### The density of states near the Fermi level, substitution energy, change in volume per atom and distance to the site's neighbours of platinum-doped crystals from calculation

For 6 platinum-doped crystals, the density of states near the Fermi level, substitution energy, change in volume per atom and distance to the site's neighbours given below were calculated with r2SCAN in the unnamed plane-wave code.

\begin{tabular}{lrrrrrr}
\hline
crystal & crystal structure & defect & DOS within 0.4 eV of the Fermi level (states/eV per atom) & substitution energy (eV) & change in volume (\%) & mean distance to neighbours (Å) \\
\hline
ThNi2 & cubic Laves & Pt-doped, cell of 24 atoms & 0.963 & -1.3 & 1.5 & 2.639 \\
NbN & WC type & Pt-doped, cell of 36 atoms & 0.129 & 4.9 & 0.5 & 2.411 \\
Ru & fcc & Pt-doped, cell of 27 atoms & 0.985 & -0.4 & 0.4 & 2.710 \\
TaPd3 & I4/mmm & Pt-doped, cell of 36 atoms & 0.366 & -0.5 & 0.1 & 2.783 \\
AlPd & CsCl type & Pt-doped, cell of 32 atoms & 0.321 & -0.3 & 0.1 & 2.641 \\
AuSb2 & Pa-3 & Pt-doped, cell of 24 atoms & 0.395 & -1.3 & -1.3 & 2.715 \\
\hline
\end{tabular}

At the top of the change in volume per atom scale stands Pt-doped ThNi2 with 1.5 %, at the bottom Pt-doped AuSb2 with -1.3 %. Ordered by change in volume per atom, the crystals fall roughly into the reverse order of distance to the site's neighbours. The trend does not hold for Pt-doped ThNi2 relative to Pt-doped NbN. The change in volume per atom is larger for Pt-doped ThNi2 (1.5 %) than for Pt-doped NbN (0.5 %), while the distance to the site's neighbours is larger for Pt-doped ThNi2 (2.639 Å) than for Pt-doped NbN (2.411 Å).

The defects carry no charge, and their energies assume exchange of atoms with the pure elements.